Results for point defects in crystals that contain copper: distance to the site's neighbours and change in volume per atom

For 10 point defects in crystals that contain copper, the table gives the distance to the site's neighbours and change in volume per atom calculated with PBEsol in the unnamed code.

```
crystal       crystal structure                                           defect  mean distance to neighbours (Å)  change in volume (%)
GaCuTe2                   I-42d  12.5% Sn, +2% biaxial strain in the (001) plane                             2.89                  1.49
CuAu2Sn3                  P-3m1                       As-doped, cell of 36 atoms                             2.70                 −0.66
Cu2HgGeS4                Pmn2_1                       Cd-doped, cell of 32 atoms                             2.53                 −0.13
CdCu2SnTe2S2               Fmm2                                           20% Ga                             2.50                 −0.40
Na2Cu4S3                   C2/m                                         8.33% As                             2.33                  1.25
Ca2CuO3                    Immm                        S-doped, cell of 30 atoms                             2.15                  6.42
Cu2O                      Pn-3m                       Pd-doped, cell of 24 atoms                             2.02                  1.04
CaCu2O3                    Pmmn                        F-doped, cell of 48 atoms                             1.99                  0.07
Ni2Cu2N                  P4/mmm                                           25% Al                             1.94                  1.77
Cu2GeTeS2                  Imm2                        N-doped, cell of 30 atoms                             1.91                 −3.10
```

No clear relation between change in volume per atom and distance to the site's neighbours can be seen in this table.